### Calculated mean nearest-neighbour distance and lattice parameter c of crystals of space group F222 that contain germanium

Calculated with PBEsol in CP2K, the mean nearest-neighbour distance and lattice parameter c of 7 crystals of space group F222 that contain germanium are set out below.

```
crystal,mean nearest-neighbour distance (Å),c (Å)
TiVSi2Ge2,2.553,8.59
TiWSi2Ge2,2.554,8.49
TiTaSi2Ge2,2.590,8.73
TiNbSi2Ge2,2.593,8.74
HfTiSi2Ge2,2.641,8.88
ZrTiSi2Ge2,2.650,8.90
TiNbGe4,2.651,8.89
```

Of the crystals listed, ZrTiSi2Ge2 has the largest lattice parameter c (8.90 Å) and TiWSi2Ge2 the smallest lattice parameter c (8.49 Å). On the whole, a larger lattice parameter c goes with a larger mean nearest-neighbour distance. TiVSi2Ge2 is an exception: its lattice parameter c is larger than that of TiWSi2Ge2 (8.59 Å against 8.49 Å), yet its mean nearest-neighbour distance is smaller (2.553 Å against 2.554 Å).